**Surface energy and mean nearest-neighbour distance for a set of films that contain nickel**

Below are 10 films that contain nickel with their surface energy and mean nearest-neighbour distance, as calculated using SevenNet with SevenNet-0.

| crystal | crystal structure | film | surface energy (J/m²) | mean nearest-neighbour distance (Å) |
|---|---|---|---|---|
| FeNiB2(100) | I-4m2 | 5.9 Å | 2.027 | 1.91 |
| Ni2B(101) | I4/mcm | 8.1 Å | 1.964 | 2.05 |
| BeNi(110) | CsCl type | 7.3 Å | 2.097 | 2.22 |
| CoNiSiGe(010) | Pmc2_1 | 17.5 Å | 1.658 | 2.32 |
| CoNiAs2(001) | Pnnm | 12.7 Å | 0.942 | 2.34 |
| NiAs(11-20) | NiAs type | 7.3 Å | 0.733 | 2.36 |
| LaNi2SiGe(110) | I4mm | 4.1 Å | 1.045 | 2.38 |
| FeNiPt(11-20) | P3m1 | 4.0 Å | 1.872 | 2.39 |
| Fe2NiRu(110) | P4/mmm | 8.4 Å | 1.416 | 2.46 |
| NiMo(101) | P4/mmm | 6.4 Å | 2.314 | 2.58 |

Across these crystals, surface energy shows no clear dependence on mean nearest-neighbour distance. Of all entries, NiMo(101) has the largest mean nearest-neighbour distance at 2.58 Å, while FeNiB2(100) has the smallest at 1.91 Å.